### Calculated mean nearest-neighbour distance and effective hole mass for a set of crystals of space group I4/mmm that contain sulfur

VASP calculations with r2SCAN give the mean nearest-neighbour distance and effective hole mass of the 14 crystals of space group I4/mmm that contain sulfur listed here. The mean atomic mass is not a calculated result but follows from the formula.

\begin{tabular}{lrrr}
\hline
crystal & mean nearest-neighbour distance (Å) & mean atomic mass (u) & hole mass (mₑ) \\
\hline
SrCu2S2 & 2.541 & 55.77 & 1.514 \\
NaAgS & 2.481 & 54.31 & 1.104 \\
BaAg2S2 & 2.811 & 83.44 & 0.961 \\
SrS2 & 2.443 & 50.58 & 0.891 \\
Li6SeS2 & 2.489 & 20.53 & 0.749 \\
Sc2SO2 & 2.262 & 30.79 & 0.642 \\
MgPb2SeS2 & 2.711 & 96.97 & 0.422 \\
MgSn2SeS2 & 2.666 & 67.47 & 0.200 \\
Pb3SeS2 & 2.979 & 127.45 & 0.149 \\
SnPb4Se2S3 & 2.961 & 120.16 & 0.142 \\
CdPb3Se2S2 & 2.895 & 119.51 & 0.134 \\
Pb5Te4S & 3.131 & 157.85 & 0.132 \\
Pb4TeSe2S & 3.037 & 143.30 & 0.124 \\
MgGe2SeS2 & 2.688 & 52.11 & 0.103 \\
\hline
\end{tabular}

The mean nearest-neighbour distance ranges from 2.262 Å for Sc2SO2 to 3.131 Å for Pb5Te4S. A larger mean nearest-neighbour distance tends to go with a higher mean atomic mass.

Li6SeS2 and SrS2 run against this trend. The mean nearest-neighbour distance of Li6SeS2 is larger (2.489 Å against 2.443 Å), but its mean atomic mass is lower (20.53 u against 50.58 u). With only one element changing down its group, the mean nearest-neighbour distance goes up and down: MgGe2SeS2 2.688 Å, MgSn2SeS2 2.666 Å, MgPb2SeS2 2.711 Å.